# Sheets that contain molybdenum: band gap and ionisation energy

The table below holds band gap and ionisation energy for 6 sheets that contain molybdenum. All values were calculated with r2SCAN using VASP 6.6.1. Input structures: relaxed with r2SCAN+D3(BJ).

```
crystal,form,band gap (eV),ionisation energy (eV)
WMoSe4,3 layers,1.198,5.152
WMoSe2S2,single layer,1.641,5.682
MoSe2,single layer,1.572,5.549
WMoTeSe3,2 layers,1.062,4.718
Mo2TeSe2S,2 layers,1.342,5.472
WMoTe4,single layer,1.166,4.939
```

Of all entries, WMoSe2S2 has the highest ionisation energy and WMoTeSe3 the lowest (5.682 eV and 4.718 eV). Ranking by band gap matches ranking by ionisation energy exactly. 3 crystals contain tellurium. Their mean ionisation energy is 5.043 eV, against 5.461 eV for the rest.